The table below contains 19 crystals that contain nickel, together with their volume per atom, Young's modulus and formation energy as calculated in SevenNet with SevenNet-0. The mean atomic masses are obtained from the formulas, not from the calculations.

| crystal | volume per atom (Å³) | Young's modulus (GPa) | mean atomic mass (u) | formation energy (eV/atom) |
|---|---|---|---|---|
| Ni3Ir (R-3m) | 12.1 | 205.1 | 92.1 | 0.08 |
| Co3NiC2 (Pm) | 9.3 | 159.8 | 43.3 | 0.05 |
| Ni2PdPt (P2/m) | 13.5 | 169.6 | 104.7 | 0.01 |
| MnFeCo3Ni3 (R-3m) | 11.1 | 124.6 | 58.0 | -0.02 |
| Fe2Co3Ni3 (Pmmm) | 11.0 | 142.3 | 58.1 | -0.02 |
| MnFeNiPt (P2/m) | 12.1 | 176.9 | 91.1 | -0.03 |
| NiCuPt2 (P-6m2) | 13.9 | 152.0 | 128.1 | -0.07 |
| Ni2RhIrMo12 (Fm-3) | 15.3 | 199.6 | 97.7 | -0.13 |
| Ni2Mo (P6_3/mmc) | 12.1 | 187.9 | 71.1 | -0.14 |
| Co3Ni5Si3Ge5 (Pm) | 12.9 | 103.7 | 57.4 | -0.38 |
| CoNiSiGe (P2_1/m) | 12.6 | 90.8 | 54.6 | -0.40 |
| ZrHfNi6B (P4mm) | 12.5 | 129.0 | 70.3 | -0.49 |
| Co2NiPdSi3Ge (Pm) | 13.0 | 130.5 | 55.0 | -0.50 |
| NiPdPt2Si4 (Pm) | 14.5 | 97.6 | 83.5 | -0.60 |
| Ni2PtRuSi4 (Pm) | 13.4 | 125.8 | 65.7 | -0.60 |
| Al2NiRu (P4/mmm) | 13.0 | 139.0 | 53.4 | -0.73 |
| HfCoNiSi2 (F222) | 13.5 | 125.6 | 70.5 | -0.79 |
| Al4Ni2IrRu (R-3m) | 12.9 | 115.1 | 64.8 | -0.79 |
| Li2VNiS4 (C2/m) | 15.3 | 43.1 | 31.5 | -0.85 |

Among these crystals, the Young's modulus of Ni3Ir is the highest, at 205.1 GPa. That of Li2VNiS4 is the lowest, at 43.1 GPa. In most cases, the crystals with a higher formation energy are also those with a higher Young's modulus. The tendency does not hold for every pair. For Co3Ni5Si3Ge5, the formation energy is higher than for Al2NiRu (-0.38 eV/atom and -0.73 eV/atom), but the Young's modulus is lower (103.7 GPa and 139.0 GPa).